Calculated mean nearest-neighbour distance, electron affinity, band gap and ionisation energy of films with (001) faces

For 8 films with (001) faces, mean nearest-neighbour distance, electron affinity, band gap and ionisation energy were computed with CP2K at the PBE level and are collected below.

```
crystal          crystal structure                     film  mean nearest-neighbour distance (Å)  electron affinity (eV)  band gap (eV)  ionisation energy (eV)
CaWO4(001)                  I4_1/a                   11.5 Å                                 1.90                     3.6            4.1                     7.6
Sr2Ca3Br10(001)                  –  11 Å, Sr at the surface                                 2.93                     2.0            4.0                     6.0
HfGeO4(001)                 I4_1/a                   10.4 Å                                 1.85                     4.0            3.5                     7.5
CaMoO4(001)                 I4_1/a                    5.8 Å                                 1.88                     4.0            3.5                     7.5
CaO(001)                         –  14 Å, Ca at the surface                                 2.39                     0.7            3.3                     4.0
Ca3Pb2Br10(001)                  –  11 Å, Pb at the surface                                 2.89                     3.2            3.0                     6.2
PbS(001)                         –  15 Å, Pb at the surface                                 2.88                     3.4            0.6                     4.0
GeO2(001)                   rutile                    7.2 Å                                 1.86                     6.7            0.4                     7.1
```

A mean ionisation energy of 6.7 eV is found for the 5 crystals that contain oxygen. The remaining crystals average 5.4 eV. Crystals with a larger electron affinity tend to have a higher ionisation energy as well. Compared with CaWO4(001), GeO2(001) has a larger electron affinity (6.7 eV versus 3.6 eV) and yet a lower ionisation energy (7.1 eV versus 7.6 eV).